### Table of calculated minimum direct gaps for crystals that contain oxygen

For 7 crystals that contain oxygen, the minimum direct gaps were calculated with PBE+D3(BJ) using ABINIT. The results are collected in the following table. The atomic positions and cell parameters were fixed at the result of a preceding relaxation with r2SCAN. Unlike the other columns, the mean atomic mass is derived from the formula alone and was not calculated.

| crystal | structure | mean atomic mass (u) | minimum direct gap (eV) |
|---|---|---|---|
| SiO2 | P6_222 | 20.03 | 5.94 |
| Si3GeO8 | C2/m | 23.74 | 4.01 |
| LiBrO3 | R3m | 26.97 | 3.83 |
| KBrO3 | R3m | 33.40 | 3.71 |
| Si3SnO8 | C2/m | 27.58 | 3.46 |
| MgZnO2 | Cm | 30.42 | 1.87 |
| SnSiO4 | Pmmm | 35.13 | 1.85 |

At the two ends of the range in minimum direct gap are SnSiO4, with 1.85 eV, and SiO2, with 5.94 eV. A higher mean atomic mass mostly goes together with a smaller minimum direct gap in this table. One departure from the trend concerns KBrO3 and Si3SnO8. With a mean atomic mass of 33.40 u, KBrO3 lies above Si3SnO8 at 27.58 u, but its minimum direct gap, 3.71 eV, is larger than that of Si3SnO8, 3.46 eV.